The table lists the densities of states near the Fermi level of 13 crystals of four elements, calculated with WC in Elk. Crystal structures come from a prior relaxation with PBE. Mean atomic mass comes from the formula, not from the calculations.

\begin{tabular}{lrrr}
\hline
crystal & structure & DOS within 0.2 eV of the Fermi level (states/eV per atom) & mean atomic mass (u) \\
\hline
CaLiAlP2 & Pmmm & 0.51 & 27.2 \\
Si3Ge2SnC2 & P3m1 & 0.09 & 46.5 \\
Al4NiRhMo2 & R-3m & 1.12 & 57.7 \\
Co2NiPtSi4 & Pm & 0.27 & 60.5 \\
Sc2Cu3Ru3C2 & P-4m2 & 0.34 & 60.8 \\
HfTiSi2Ge2 & C2 & 0.35 & 71.3 \\
TiNbW2Si4 & Pmm2 & 0.46 & 77.6 \\
Cs2BaZrS4 & P-3m1 & 1.03 & 77.8 \\
Hf2VWSi4 & Pmmm & 0.71 & 88.0 \\
Cs2BaHfS4 & P-3m1 & 0.84 & 88.7 \\
HfTaSi2Ge2 & C2 & 0.29 & 93.5 \\
NiPtIr2Si4 & Pm & 0.20 & 93.8 \\
GaCuAg5Sn & Pmm2 & 0.27 & 98.9 \\
\hline
\end{tabular}

The density of states near the Fermi level is highest for Al4NiRhMo2 (1.12 states/eV per atom) and lowest for Si3Ge2SnC2 (0.09 states/eV per atom). There is no evident relation between density of states near the Fermi level and mean atomic mass in these data. Whether every crystal listed can be made is not settled by these calculations. Some are known only on paper.